### The densities of states near the Fermi level of crystals of space group Pm

Calculations with PBE in Quantum ESPRESSO give the densities of states near the Fermi level of the 9 crystals of space group Pm listed in the table below. The crystal structures had been relaxed beforehand with another method, PBEsol. The mean atomic mass needs no calculation of this kind, since the formula determines it.

| crystal | DOS within 0.2 eV of the Fermi level (states/eV per atom) | mean atomic mass (u) |
|---|---|---|
| Ni4Hg3Si3 | 0.294 | 92.08 |
| Ni2PdIrSi4 | 0.283 | 66.05 |
| NiPt3Si3Ge | 0.283 | 100.10 |
| Ni4Si3Ge | 0.255 | 48.96 |
| Ni2PtRuSi4 | 0.243 | 65.73 |
| Ni2PdPtSi4 | 0.242 | 66.40 |
| Pd4Si3Ge | 0.238 | 72.82 |
| Pt4Si3Ge | 0.234 | 117.15 |
| SbP3 | 0.193 | 53.67 |

The density of states near the Fermi level spans a range from 0.193 states/eV per atom for SbP3 up to 0.294 states/eV per atom for Ni4Hg3Si3. One looks in vain here for a clear link between the mean atomic mass and the density of states near the Fermi level. Taking the 6 crystals that contain nickel on their own, we find a mean density of states near the Fermi level of 0.267 states/eV per atom. For the remaining crystals the mean is 0.222 states/eV per atom.